The table lists mean nearest-neighbour distance and density for 11 crystals of space group Imma that contain tin, calculated with SevenNet-l3i5 in SevenNet 0.13.0. The mean atomic mass follows directly from the formula and is not a calculated value.

| crystal | mean atomic mass (u) | mean nearest-neighbour distance (Å) | density (g/cm³) |
|---|---|---|---|
| SrSnO3 | 50.9 | 2.172 | 6.13 |
| Cd2SnO4 | 58.2 | 2.146 | 6.59 |
| NaSnS2 | 51.5 | 2.721 | 3.81 |
| MgZnSnO4 | 38.9 | 2.032 | 5.45 |
| Si2Sn | 58.3 | 2.462 | 3.92 |
| Sn4Se3S | 93.0 | 2.963 | 5.70 |
| BaSnO3 | 60.8 | 2.267 | 6.88 |
| Ge2Sn | 88.0 | 2.552 | 5.37 |
| TiSnS4 | 49.1 | 2.479 | 3.61 |
| Sn3PbSeS3 | 92.3 | 2.948 | 5.86 |
| ZnCdSnO4 | 51.5 | 2.062 | 6.44 |

The mean nearest-neighbour distance and the mean atomic mass tend to rise together, with some exceptions. TiSnS4 and Cd2SnO4 run against this: TiSnS4 has the larger mean nearest-neighbour distance (2.479 Å against 2.146 Å), yet its mean atomic mass is lower, 49.1 u against 58.2 u. NaSnS2 against BaSnO3 breaks the tendency too. The mean nearest-neighbour distance of NaSnS2 is larger (2.721 Å vs. 2.267 Å), but its mean atomic mass, 51.5 u, is lower than the 60.8 u of BaSnO3. The mean nearest-neighbour distance is largest for Sn4Se3S and smallest for MgZnSnO4, at 2.963 Å and 2.032 Å.